Below are effective hole mass and band gap of 8 crystals that contain iodine. We calculated them with FLEUR at the WC level. Before these calculations, all structures had been relaxed with PBE. Mean atomic masses were not calculated. They were taken from the formulas.

| crystal | structure | mean atomic mass (u) | hole mass (mₑ) | band gap (eV) |
|---|---|---|---|---|
| Ca2PI | R-3m | 60 | 0.664 | 1.6 |
| Li4PbSe2I2 | P4/mmm | 72 | 0.945 | 0.8 |
| Tl5ICl4 | P4/mmm | 129 | 0.775 | 2.1 |
| Cs2IF | P4/mbm | 103 | 0.850 | 3.1 |
| AgI | rock salt | 117 | 0.418 | 0.6 |
| Mg2AsI | R3m | 63 | 0.304 | 0.6 |
| CsKICl | R3m | 84 | 1.664 | 3.8 |
| Li4AgI5 | I4/mmm | 77 | 0.443 | 1.4 |

In this table, effective hole mass and band gap tend to rise together. Li4PbSe2I2 breaks the pattern when set beside Ca2PI. Its effective hole mass is larger (0.945 mₑ against 0.664 mₑ). Its band gap, however, is smaller (0.8 eV against 1.6 eV). Of all entries, CsKICl has the largest effective hole mass, 1.664 mₑ. Mg2AsI has the smallest one, 0.304 mₑ.